Computed substitution energy, distance to the site's neighbours and change in volume per atom for point defects in crystals that contain germanium

The table lists the substitution energy, distance to the site's neighbours and change in volume per atom of 6 point defects in crystals that contain germanium. All values were calculated with BEEF-vdW in VASP 6.6.1.

```
crystal,crystal structure,defect,substitution energy (eV),mean distance to neighbours (Å),change in volume (%)
Mg8SiGe3,Pm-3m,"P-doped, cell of 24 atoms",-0.4,2.79,-1.445
V3Ge,Pm-3n,"As-doped, cell of 32 atoms",-0.5,2.65,-0.210
Ni2Ge,P6_3/mmc,"As-doped, cell of 36 atoms",0.4,2.56,0.293
ZnCu2GeS4,I-42m,"In-doped, cell of 40 atoms",-0.3,2.49,1.376
SiGe5,C2/m,"Al-doped, cell of 24 atoms",0.3,2.48,0.310
Si4GeC2,R3m,"Sn-doped, cell of 42 atoms",2.0,2.47,1.393
```

The change in volume per atom tends to be smaller in crystals whose distance to the site's neighbours is larger. In-doped ZnCu2GeS4 and Al-doped SiGe5 go against this tendency. The distance to the site's neighbours of In-doped ZnCu2GeS4 is larger (2.49 Å against 2.48 Å), yet its change in volume per atom is larger (1.376 % against 0.310 %). At 2.79 Å, the distance to the site's neighbours of P-doped Mg8SiGe3 is the largest in the set. The distance to the site's neighbours of Sn-doped Si4GeC2 is the smallest, at 2.47 Å. The defects carry no charge. Their energies refer to atoms exchanged with the pure elements.